## Maximum atomic spin moment, substitution energy and distance to the site's neighbours for a set of point defects in crystals that contain aluminium

The table below gives the maximum atomic spin moment, substitution energy and distance to the site's neighbours of 8 point defects in crystals that contain aluminium, calculated with PBEsol in VASP 6.6.1.

| crystal | crystal structure | defect | max. spin moment of an atom (μB) | substitution energy (eV) | mean distance to neighbours (Å) |
|---|---|---|---|---|---|
| AlF3 | R-3c | Ni-doped, cell of 32 atoms | 0.804 | 8.8 | 1.8654 |
| AlGaO3 | C2/m | Cd-doped, cell of 30 atoms | 0.113 | 7.3 | 2.2167 |
| Al3GaO6 | R3 | Pb-doped, cell of 40 atoms | 0.257 | 8.2 | 2.2615 |
| AlN | wurtzite | Ge-doped, +2.4% biaxial strain in the (0001) plane, cell of 48 atoms | 0.277 | 7.7 | 2.2861 |
| ScAlN2 | P3m1 | Se-doped, cell of 36 atoms | 0.118 | 3.5 | 2.5149 |
| Al2CoNi | P4/mmm | Ga-doped, cell of 32 atoms | 0.454 | 1.8 | 2.5569 |
| AlIr | CsCl type | Fe-doped, cell of 32 atoms | 3.070 | 2.0 | 2.5983 |
| TiNbAl3Co3 | R-3m | Ni-doped, cell of 32 atoms | 0.189 | -0.2 | 2.6669 |

There is a general tendency for the distance to the site's neighbours to be smaller where the substitution energy is higher. For Pb-doped Al3GaO6 and Cd-doped AlGaO3 the tendency is reversed. The substitution energy is 8.2 eV for Pb-doped Al3GaO6 and 7.3 eV for Cd-doped AlGaO3, while the distance to the site's neighbours is 2.2615 Å and 2.2167 Å, so that the distance to the site's neighbours of Pb-doped Al3GaO6 is larger despite its higher substitution energy.

The defects are neutral, and their energies refer to atoms exchanged with the pure elements.